Calculated minimum direct gap, ionisation energy and mean nearest-neighbour distance for films that contain magnesium

Listed below are 9 films that contain magnesium. Their minimum direct gap, ionisation energy and mean nearest-neighbour distance were calculated in SIESTA 5.4.2 with PBEsol.

```
crystal          crystal structure                   film  minimum direct gap (eV)  ionisation energy (eV)  mean nearest-neighbour distance (Å)
KMgSb(10-10)                P6_3mc                  4.2 Å                    1.577                   2.942                                 2.87
MgTe2(110)                    Pa-3                  9.9 Å                    0.904                   4.867                                 2.84
Mg5Te2S3(100)                I-4m2                  6.4 Å                    2.000                   5.126                                 2.53
MgCdSe2(11-20)                P3m1                  8.6 Å                    2.174                   6.200                                 2.57
MgCdTe2(11-20)                 R3m                  4.6 Å                    2.576                   5.691                                 2.76
MgZnF4(100)                P-42_1m                  4.7 Å                    4.998                   8.562                                 1.95
Mg2GeSe3(11-20)              P-3m1                  7.9 Å                    1.191                   4.779                                 2.60
KMgBi(100)                       –  7 Å, K at the surface                    0.411                   3.341                                 3.13
MgZnO2(110)                 P4/mmm                  6.3 Å                    2.748                   4.410                                 2.11
```

Where mean nearest-neighbour distance is larger, minimum direct gap is mostly smaller. MgCdTe2(11-20) and Mg5Te2S3(100) go against this. MgCdTe2(11-20) has the larger mean nearest-neighbour distance (2.76 Å against 2.53 Å) but a larger minimum direct gap (2.576 eV against 2.000 eV). The largest mean nearest-neighbour distance belongs to KMgBi(100) at 3.13 Å, the smallest mean nearest-neighbour distance to MgZnF4(100) at 1.95 Å.